This table brings together the band gap, maximum zone-centre phonon frequency without LO shift and effective electron mass of 17 crystals of space group R3m. The numbers come from calculations with PBE in Quantum ESPRESSO. The mean atomic mass listed for each crystal is fixed by its formula and is not an outcome of the calculations.

```
crystal	mean atomic mass (u)	band gap (eV)	max. phonon at Γ, no LO shift (cm⁻¹)	electron mass (mₑ)
MgHgS2	72	0.69	316	0.11
LiCuIBr	69	1.19	336	0.24
BaSrSO	68	2.28	299	0.49
CsGeCl3	62	2.09	228	0.40
PbTiO3	61	2.45	572	1.35
CuSbSO	58	0.64	303	0.58
GaBSbP	58	0.72	671	0.31
GeSnN2	55	0.84	759	0.31
CsNbO3	55	3.27	682	1.66
KNbS3	46	0.52	385	0.43
KIO3	43	2.54	713	0.46
KNbO3	36	2.46	585	0.91
ZrSiC2	36	1.02	744	0.48
ZnSiN2	30	0.63	988	0.21
Al2GaB2N5	22	2.88	1134	0.42
B2PN	17	0.34	970	0.41
AlB3N4	14	2.94	1204	0.47
```

The highest maximum zone-centre phonon frequency without LO shift belongs to AlB3N4 and the lowest maximum zone-centre phonon frequency without LO shift to CsGeCl3, with 1204 cm⁻¹ and 228 cm⁻¹ respectively. On the whole, the mean atomic mass and the maximum zone-centre phonon frequency without LO shift run against each other: where the mean atomic mass is higher, the maximum zone-centre phonon frequency without LO shift tends to be lower. Compare GeSnN2 with KNbO3: the mean atomic mass is higher for GeSnN2 (55 u against 36 u), while the maximum zone-centre phonon frequency without LO shift is higher (759 cm⁻¹ against 585 cm⁻¹).

The calculations cover every crystal listed, but they don't show whether each one can be made, and some exist only on paper so far.